The table lists elastic constants C13 for 19 crystals of four elements, calculated with SevenNet-l3i5 in SevenNet. Unlike the other values, the mean atomic mass is not computed. It is derived from the formula.

```
crystal             mean atomic mass (u)  C13 (GPa)
Y2AlGaN4 (P3m1)                       41     106.34
Sr3LiNbO6 (R-3c)                      42      43.42
Sc2V2CuIr (P4/mmm)                    75     105.18
Zr2TiSiO8 (I-4m2)                     32     137.62
TiAlBi2O6 (R3)                        59      61.46
Hf2V2SiGe (P4mm)                      93      94.22
HfTi2CN2 (P-3m1)                      52     139.27
Mn2GaNiN (P4/mmm)                     50      11.11
LuNbSi2O8 (I-4m2)                     38     144.48
CaZnCd2O4 (P3m1)                      49      77.87
Ti3Nb3Al2C4 (P3m1)                    44     116.10
NaLaTi2O6 (P4/mmm)                    35     122.07
Ti3NbCN3 (P4mm)                       36     168.65
GaFe2Ag4Si (R-3m)                     80      88.67
Al2RuBiO6 (R3)                        46      94.70
Nb2WCN2 (I4mm)                        68     170.43
Al8NiCuW2 (P4/mmm)                    59      79.23
LaScTa2O8 (I-4)                       56      83.13
CoPt2W2Si4 (P3m1)                    103     168.96
```

The data show no clear dependence of elastic constant C13 on mean atomic mass. Mean elastic constant C13: 148.61 GPa for the 4 crystals that contain carbon, 94.56 GPa for the rest. The elastic constant C13 of Nb2WCN2, 170.43 GPa, is the highest in the table. That of Mn2GaNiN, 11.11 GPa, is the lowest.